Calculated elastic constant C11, shear modulus and Debye temperature of crystals that contain gallium

Here we summarize PET-OMat-S calculations in UPET 0.3.1 of the elastic constant C11, shear modulus and Debye temperature for 16 crystals that contain gallium.

```json
[
  {"crystal": "Al6GaSb7 (I-4m2)", "C11 (GPa)": 91.5, "shear modulus (GPa)": 28.32, "elastic Debye temperature (K)": 273.9},
  {"crystal": "Al2GaAs2N (P3m1)", "C11 (GPa)": 108.8, "shear modulus (GPa)": 32.37, "elastic Debye temperature (K)": 348.0},
  {"crystal": "Al3Ga2InP6 (P3m1)", "C11 (GPa)": 135.3, "shear modulus (GPa)": 43.18, "elastic Debye temperature (K)": 427.7},
  {"crystal": "Sc2GaFe3 (P6_3/mmc)", "C11 (GPa)": 185.5, "shear modulus (GPa)": 57.04, "elastic Debye temperature (K)": 410.9},
  {"crystal": "Al5GaP2N4 (P31m)", "C11 (GPa)": 238.5, "shear modulus (GPa)": 76.24, "elastic Debye temperature (K)": 668.9},
  {"crystal": "TiGa2Ag (P-6m2)", "C11 (GPa)": 144.0, "shear modulus (GPa)": 51.88, "elastic Debye temperature (K)": 345.0},
  {"crystal": "MgMn6AlGa2As3 (P-6m2)", "C11 (GPa)": 244.0, "shear modulus (GPa)": 70.25, "elastic Debye temperature (K)": 442.5},
  {"crystal": "BaGa3Cu (I4mm)", "C11 (GPa)": 87.0, "shear modulus (GPa)": 27.49, "elastic Debye temperature (K)": 249.1},
  {"crystal": "AlGaBP3 (P3m1)", "C11 (GPa)": 164.9, "shear modulus (GPa)": 57.45, "elastic Debye temperature (K)": 543.0},
  {"crystal": "LiGa2CuTe4 (I-42m)", "C11 (GPa)": 53.0, "shear modulus (GPa)": 18.35, "elastic Debye temperature (K)": 204.0},
  {"crystal": "Ga3In4As7 (R3m)", "C11 (GPa)": 92.3, "shear modulus (GPa)": 28.04, "elastic Debye temperature (K)": 255.7},
  {"crystal": "GaBP2 (P-4m2)", "C11 (GPa)": 214.8, "shear modulus (GPa)": 75.78, "elastic Debye temperature (K)": 591.1},
  {"crystal": "Ga5As2P3 (R3m)", "C11 (GPa)": 133.3, "shear modulus (GPa)": 43.89, "elastic Debye temperature (K)": 370.4},
  {"crystal": "Mn6GaGe (P4/mmm)", "C11 (GPa)": 278.6, "shear modulus (GPa)": 60.60, "elastic Debye temperature (K)": 397.5},
  {"crystal": "GaIn3Bi4 (P-43m)", "C11 (GPa)": 41.8, "shear modulus (GPa)": 12.98, "elastic Debye temperature (K)": 137.2},
  {"crystal": "AlGa4P5 (I-4)", "C11 (GPa)": 132.8, "shear modulus (GPa)": 49.40, "elastic Debye temperature (K)": 439.9}
]
```

Crystals with a higher elastic constant C11 mostly have a higher shear modulus as well, though the trend is not strict. The trend does not hold for Al3Ga2InP6 and AlGa4P5. With 135.3 GPa against 132.8 GPa, Al3Ga2InP6 has the higher elastic constant C11, and still its shear modulus, at 43.18 GPa, is lower than that of AlGa4P5, at 49.40 GPa. Mn6GaGe and Al5GaP2N4 also go against the tendency. The elastic constant C11 of Mn6GaGe is higher (278.6 GPa against 238.5 GPa), but its shear modulus (60.60 GPa) is lower than that of Al5GaP2N4 (76.24 GPa). The 3 crystals that contain indium have a mean shear modulus of 28.07 GPa, and the others one of 49.93 GPa.